**Calculated band gaps of crystals that contain barium**

The table below lists the band gaps of 20 crystals that contain barium, calculated with LDA in Quantum ESPRESSO 7.5. All structures were first relaxed with PBEsol and then used as they were. The mean atomic mass is not a result of the calculations. It follows directly from the formula.

| crystal | structure | mean atomic mass (u) | band gap (eV) |
|---|---|---|---|
| Ba2TaFeO6 | P4/mmm | 61 | 0.00 |
| Ba3Sr3Co2N6 | P-6 | 63 | 0.00 |
| Ba3CaRu2O9 | P-3m1 | 53 | 0.00 |
| BaCoNiAs2 | I-4m2 | 81 | 0.00 |
| Ba3Sr3V2N6 | P-6 | 61 | 0.00 |
| Ba2Ca2Cu3HgO8 | P4/mmm | 55 | 0.00 |
| CsBaInP2 | P-4m2 | 89 | 0.00 |
| Ba3Zr2Te7 | I4/mmm | 124 | 0.00 |
| Ba2CaSi6 | P-3m1 | 54 | 0.00 |
| BaSe2 | I4/mmm | 98 | 0.85 |
| BaS2 | I4/mmm | 67 | 1.03 |
| BaTe | rock salt | 132 | 1.40 |
| BaSrTi2O6 | Fm-3m | 42 | 1.76 |
| Ba2HfTiO6 | Amm2 | 60 | 2.73 |
| Ba2ZnWO6 | Fm-3m | 62 | 2.93 |
| Ba2YNbO6 | Fm-3m | 55 | 3.02 |
| Cs3RbBa4I12 | Pm | 128 | 3.50 |
| BaSrZr2O6 | I-42m | 50 | 3.51 |
| BaBr2 | Pnma | 99 | 4.02 |
| Ba3Nb2O8 | R-3m | 56 | 4.45 |

With 61 u and 60 u, Ba2TaFeO6 and Ba2HfTiO6 are nearly equal in mean atomic mass, yet the band gap is 0.00 eV for Ba2TaFeO6 and 2.73 eV for Ba2HfTiO6. The band gap does not follow the mean atomic mass in any clear way in this set. For the 3 entries that contain calcium, the band gap averages 0.00 eV. The remaining entries average 1.72 eV.